A computational survey of phonon-limited resistivity at 300 K and Young's modulus in crystals of two elements

The table below summarises the phonon-limited resistivity at 300 K and Young's modulus of 12 crystals of two elements. All values were obtained from PBEsol calculations performed in the unnamed plane-wave code.

\begin{tabular}{lrrr}
\hline
crystal & structure & resistivity from phonons at 300 K (μΩ cm) & Young's modulus (GPa) \\
\hline
Ti5Ir3 & P4/mmm & 49.4 & 177 \\
Nb3Al5 & P4/mmm & 47.2 & 161 \\
Ti5Cu3 & P4/mmm & 37.7 & 138 \\
V3Pd2 & I4/mmm & 21.5 & 169 \\
AlPd7 & Fm-3m & 14.5 & 169 \\
PtRu5 & R32 & 12.7 & 469 \\
Al2Ir & P-62m & 10.3 & 211 \\
LiPt7 & Fm-3m & 9.6 & 255 \\
ZrRu & CsCl type & 6.4 & 223 \\
Ta2Mo3 & I4/mmm & 5.2 & 282 \\
NbMo2 & CdI2 type & 4.2 & 270 \\
Nb3W5 & Im-3m & 3.7 & 297 \\
\hline
\end{tabular}

Of the crystals considered, PtRu5 has the highest Young's modulus, at 469 GPa, whereas Ti5Cu3 has the lowest, at 138 GPa. The phonon-limited resistivity at 300 K and the Young's modulus broadly move in opposite directions: where the former is higher, the latter is usually lower. Comparing PtRu5 with ZrRu illustrates a departure from the trend. With a phonon-limited resistivity at 300 K of 12.7 μΩ cm against 6.4 μΩ cm, PtRu5 might be expected to follow the pattern, yet its Young's modulus of 469 GPa is higher than the 223 GPa found for ZrRu. A second counter-example is provided by Ti5Ir3 and Ti5Cu3, where Ti5Ir3 has the higher phonon-limited resistivity at 300 K (49.4 μΩ cm and 37.7 μΩ cm, respectively) but its Young's modulus is higher (177 GPa and 138 GPa, respectively).